Crystals that contain potassium, with calculated density and band gap

The table below gives density and band gap for 16 crystals that contain potassium, calculated with PBE using CP2K. Keep in mind that the mean atomic mass is fixed by the formula alone and is not a calculated result.

| crystal | structure | density (g/cm³) | mean atomic mass (u) | band gap (eV) |
|---|---|---|---|---|
| KSbSO2 | P4mm | 3.67 | 45 | 0.0 |
| RbKCd2O3 | R-3m | 3.13 | 57 | 0.0 |
| CsKTaCl6 | F-43m | 3.32 | 63 | 0.0 |
| KLuHf2Se6 | Amm2 | 6.01 | 104 | 0.2 |
| KYHf2Se6 | Amm2 | 5.54 | 96 | 0.3 |
| K3AuO | Pm-3m | 3.62 | 66 | 0.5 |
| K2AuBi | Cmcm | 5.34 | 121 | 0.9 |
| CsKPtC2 | P3m1 | 4.65 | 78 | 1.1 |
| Cs3KPt2C4 | P3m1 | 4.97 | 88 | 1.1 |
| K3AgSe2O8 | P-3m1 | 3.48 | 37 | 1.9 |
| K2ZnTe2 | Ibam | 3.63 | 80 | 1.9 |
| KScZr2O6 | I-42m | 4.55 | 36 | 3.0 |
| K2ZrAlBO6 | R3m | 3.12 | 28 | 3.5 |
| K2TaNbO6 | C2 | 4.60 | 45 | 3.7 |
| KSrCO3F | P-6m2 | 2.88 | 29 | 4.2 |
| KF | rock salt | 2.40 | 29 | 5.9 |

Of the crystals listed, KLuHf2Se6 has the highest density (6.01 g/cm³) and KF the lowest (2.40 g/cm³). As a rule, the density is higher where the mean atomic mass is higher. This is a tendency, not a strict law.

CsKTaCl6 and KScZr2O6 go against this tendency. CsKTaCl6 has the higher mean atomic mass of the two (63 u against 36 u), yet its density (3.32 g/cm³) is lower than that of KScZr2O6 (4.55 g/cm³). The lower density of CsKTaCl6 comes from the space its atoms occupy. Its volume per atom is 31.4 Å³, while for KScZr2O6 it is 13.2 Å³, and this outweighs the heavier atoms of CsKTaCl6.